**Data set on antimony-doped crystals that contain selenium, with distance to the site's neighbours, substitution energy and maximum gap near the Fermi level**

The values below were calculated, not measured. They cover distance to the site's neighbours, substitution energy and maximum gap near the Fermi level for 9 antimony-doped crystals that contain selenium and were obtained with PBE+D3(BJ) in VASP.

```
crystal     crystal structure                      defect  mean distance to neighbours (Å)  substitution energy (eV)  max. gap near the Fermi level (eV)
Ga3InSe2S2               P3m1  Sb-doped, cell of 32 atoms                           2.6193                      2.09                                0.30
HfSeS                    P3m1  Sb-doped, cell of 27 atoms                           2.6827                      4.25                                0.68
WTeSe                  P6_3mc  Sb-doped, cell of 24 atoms                           2.7176                      1.90                                0.45
MoSeS                   P-3m1  Sb-doped, cell of 36 atoms                           2.7198                      2.30                                0.32
WMoSe2S2                 P3m1  Sb-doped, cell of 24 atoms                           2.7244                      2.45                                0.64
W4TeSe7                  P3m1  Sb-doped, cell of 48 atoms                           2.7475                      2.04                                0.75
MoSe2                P6_3/mmc  Sb-doped, cell of 24 atoms                           2.7476                      1.89                                0.56
MoTeSe                  P-6m2  Sb-doped, cell of 24 atoms                           2.7754                      0.95                                0.28
Bi2TeSe2                 R-3m  Sb-doped, cell of 35 atoms                           3.1644                      1.26                                0.62
```

Of the crystals listed, Sb-doped HfSeS had the highest substitution energy, 4.25 eV, and Sb-doped MoTeSe the lowest substitution energy, 0.95 eV. On the whole, a larger distance to the site's neighbours went with a lower substitution energy in this table.

Sb-doped WMoSe2S2 and Sb-doped Ga3InSe2S2 did not fit the tendency. Sb-doped WMoSe2S2 had the larger distance to the site's neighbours, 2.7244 Å against 2.6193 Å, and still the higher substitution energy, 2.45 eV against 2.09 eV. Crystals that contain sulfur, 4 in all, averaged 2.77 eV in substitution energy, against 1.61 eV for the remaining ones. The energies listed are for neutral defects, where atoms were exchanged with the pure elements.